We calculated the minimum direct gaps of 12 crystals of space group C2/m that contain chlorine with r2SCAN+D3(BJ), running the calculations in GPAW. The table gathers the results. The geometry of each crystal comes from an earlier relaxation with PBE+D3(BJ), a separate method. Note the difference in origin: the mean atomic mass follows from the formula, not from the calculations.

\begin{tabular}{lrr}
\hline
crystal & minimum direct gap (eV) & mean atomic mass (u) \\
\hline
CuSbCl4 & 0.79 & 55 \\
CuBiCl4 & 0.86 & 69 \\
GaCuCl4 & 0.99 & 46 \\
InAuCl4 & 1.28 & 76 \\
AuBiCl4 & 1.38 & 91 \\
GaAuCl4 & 1.65 & 68 \\
InAgCl4 & 2.29 & 61 \\
CaCdCl4 & 4.43 & 49 \\
ZnCdCl4 & 4.52 & 53 \\
MgZnCl4 & 5.23 & 39 \\
Mg2ZnCl6 & 5.51 & 36 \\
AlCl3 & 5.86 & 33 \\
\hline
\end{tabular}

Start by finding the ends of the range. AlCl3 has the largest minimum direct gap in the table, 5.86 eV, and CuSbCl4 has the smallest minimum direct gap, 0.79 eV. In this table, mean atomic mass and minimum direct gap tend to pull against each other, with a higher mean atomic mass in most cases pairing with a smaller minimum direct gap. AuBiCl4 and CuSbCl4 run against this tendency. AuBiCl4 has the higher mean atomic mass of the two (91 u and 55 u), while its minimum direct gap is larger (1.38 eV and 0.79 eV). We can also point to InAgCl4 and GaCuCl4 as an exception. The values of mean atomic mass are 61 u and 46 u, so InAgCl4 has the higher mean atomic mass. Its minimum direct gap, though, is larger than that of GaCuCl4, with 2.29 eV against 0.99 eV. The 3 crystals that contain zinc have a mean minimum direct gap of 5.09 eV. For the others the mean is 2.17 eV.